**Calculated density and lattice parameter a of crystals of the CsCl type**

We report the density and lattice parameter a of 15 crystals of the CsCl type, calculated at the BLYP level with the unnamed plane-wave code. Mean atomic masses follow directly from the chemical formulae and were not computed.

<table>
<tr><th>crystal</th><th>density (g/cm³)</th><th>a (Å)</th><th>mean atomic mass (u)</th></tr>
<tr><td>RbBr</td><td>3.47</td><td>4.29</td><td>83</td></tr>
<tr><td>PbTe</td><td>7.92</td><td>4.13</td><td>167</td></tr>
<tr><td>KBr</td><td>2.83</td><td>4.12</td><td>60</td></tr>
<tr><td>YHg</td><td>8.88</td><td>3.78</td><td>145</td></tr>
<tr><td>LiPb</td><td>7.34</td><td>3.65</td><td>107</td></tr>
<tr><td>NaCl</td><td>2.16</td><td>3.55</td><td>29</td></tr>
<tr><td>YRh</td><td>7.52</td><td>3.49</td><td>96</td></tr>
<tr><td>ScAl</td><td>3.01</td><td>3.41</td><td>36</td></tr>
<tr><td>HfPd</td><td>12.30</td><td>3.38</td><td>142</td></tr>
<tr><td>TiPd</td><td>7.67</td><td>3.22</td><td>77</td></tr>
<tr><td>AlIr</td><td>12.82</td><td>3.05</td><td>110</td></tr>
<tr><td>TiNi</td><td>6.28</td><td>3.04</td><td>53</td></tr>
<tr><td>TiCo</td><td>6.47</td><td>3.02</td><td>53</td></tr>
<tr><td>OsSi</td><td>13.38</td><td>3.00</td><td>109</td></tr>
<tr><td>AlNi</td><td>5.71</td><td>2.92</td><td>43</td></tr>
</table>

With 13.38 g/cm³, the density of OsSi is the highest in the set. At the other end, NaCl has 2.16 g/cm³. In general, mean atomic mass and density rise together in this set. An exception is PbTe, whose mean atomic mass of 167 u exceeds that of OsSi (109 u), yet whose density (7.92 g/cm³) is lower than that of OsSi (13.38 g/cm³). The lower density of PbTe compared with OsSi, despite heavier atoms, follows from the room its atoms occupy: the volume per atom is 35.1 Å³ against 13.6 Å³. Density is mean atomic mass divided by volume per atom.